None of the numbers in this table were measured. They are the density and volume per atom of 17 elemental crystals, computed with r2SCAN in the unnamed plane-wave code.

```
crystal,structure,density (g/cm³),volume per atom (Å³)
Ge,Imma,6.5,18.7
Yb,Pm-3m,8.1,35.7
Ag,P6/mmm,10.1,17.7
Y,diamond,3.6,41.2
C,fcc,2.7,7.4
Hf,P6_3/mmc,13.2,22.5
Ti,P3_121,4.6,17.3
Cd,P6_3/mmc,8.7,21.4
Cr,Pm-3m,6.9,12.5
Ga,Cmce,6.1,19.1
Cs,P4_2/mbc,1.8,123.8
Bi,P3_121,10.1,34.4
Ta,P6_322,13.1,22.9
Si,Im-3m,1.9,25.1
Bi,Pm-3m,10.1,34.4
C,Im-3m,2.8,7.2
K,R-3m,0.8,80.1
```

The largest volume per atom belongs to Cs (123.8 Å³), while C (Im-3m) has the smallest (7.2 Å³). Knowing the density of a crystal here tells us little about its volume per atom. A simple relation links these quantities. The density equals the mean atomic mass over the volume per atom, and when these are given in u and Å³, a factor of 1.6605 converts the result to g/cm³.